Films with (100) faces that contain oxygen: minimum direct gap and electron affinity

For 6 films with (100) faces that contain oxygen, minimum direct gap and electron affinity were calculated with PW91 using SIESTA. The results are given below. Relaxation of the structures had been done separately with PBE.

```
crystal	crystal structure	film	minimum direct gap (eV)	electron affinity (eV)
Ga2O3(100)	C2/m	6.1 Å	1.96	5.143
LaAlO3(100)	I4/mcm	5.4 Å	3.81	1.921
CsClO3(100)	Pmn2_1	13.1 Å	5.24	0.732
HfGeO4(100)	Cmmm	6.6 Å	1.46	6.505
Mg5ZnO6(100)	C2/m	4.5 Å	0.56	3.059
HfO2(100)	Pca2_1	5.3 Å	4.04	3.058
```

The electron affinity ranges from 0.732 eV for CsClO3(100) to 6.505 eV for HfGeO4(100). Crystals with a larger minimum direct gap tend to have a smaller electron affinity. Ga2O3(100) and Mg5ZnO6(100) do not follow this tendency. Ga2O3(100) has the larger minimum direct gap (1.96 eV against 0.56 eV), but its electron affinity is larger (5.143 eV against 3.059 eV).